### Elastic constant C11, elastic constant C12 and minimum optical phonon frequency for crystals that contain carbon

Calculated values of elastic constant C11, elastic constant C12 and minimum optical phonon frequency follow for 15 crystals that contain carbon. Method: PET-OMat-S. Program: UPET 0.3.1.

```
crystal	C11 (GPa)	C12 (GPa)	min. optical phonon at Γ (cm⁻¹)
ZrVC2 (P4/mmm)	444.6	154.68	203
Ti2NbC2N (I4mm)	490.8	184.59	192
HfTa2C3 (I4/mmm)	522.5	206.50	135
ZrWMoC2 (R3m)	384.8	119.21	108
WGeC2 (P3m1)	284.9	135.12	94
HfTiC2 (P6_3mc)	224.5	197.19	92
Mg4CBr4 (I4/mmm)	49.8	79.61	80
Ta4CrC5 (R-3m)	515.4	165.40	75
HfTaVC3 (P-3m1)	505.6	147.16	73
Y3V3Tl2C2 (P-4m2)	170.6	34.57	64
Zr4AlInC2 (P-6m2)	228.1	66.93	59
LiZr4AlC2 (P-6m2)	195.4	57.42	45
TiTa8AlC6 (P-6m2)	410.6	150.33	31
Fe3GeC2 (P6_3/mmc)	285.6	156.10	22
Ge2Sn5C3 (R3m)	104.9	36.32	21
```

As a rule, though with exceptions, a crystal with a higher elastic constant C11 here also has a higher elastic constant C12. Not every pair follows the tendency. HfTaVC3 has a higher elastic constant C11 than HfTiC2 (505.6 GPa and 224.5 GPa), but its elastic constant C12 is lower (147.16 GPa and 197.19 GPa).